The following table holds the density and volume per atom of 9 crystals of space group P4/mmm. The values come from calculations in the unnamed plane-wave code with PBE. The mean atomic mass follows from the chemical formula and is not a result of the calculations.

| crystal | mean atomic mass (u) | density (g/cm³) | volume per atom (Å³) |
|---|---|---|---|
| HfB10 | 26 | 4.53 | 9.6 |
| TiSi | 38 | 4.34 | 14.5 |
| Si | 28 | 2.88 | 16.2 |
| Bi2TeO3 | 99 | 8.45 | 19.4 |
| InSe3 | 88 | 6.60 | 22.1 |
| BaS | 85 | 4.94 | 28.5 |
| In | 115 | 6.22 | 30.7 |
| LaTaTl3 | 187 | 9.93 | 31.2 |
| SrTlW | 159 | 7.65 | 34.4 |

Of all entries, SrTlW has the largest volume per atom (34.4 Å³) and HfB10 the smallest volume per atom (9.6 Å³). The volume per atom and the mean atomic mass tend to rise together: where the volume per atom is larger, the mean atomic mass is mostly higher as well. BaS and Bi2TeO3 depart from this tendency. The volume per atom of BaS is larger (28.5 Å³ against 19.4 Å³), but its mean atomic mass is lower (85 u against 99 u).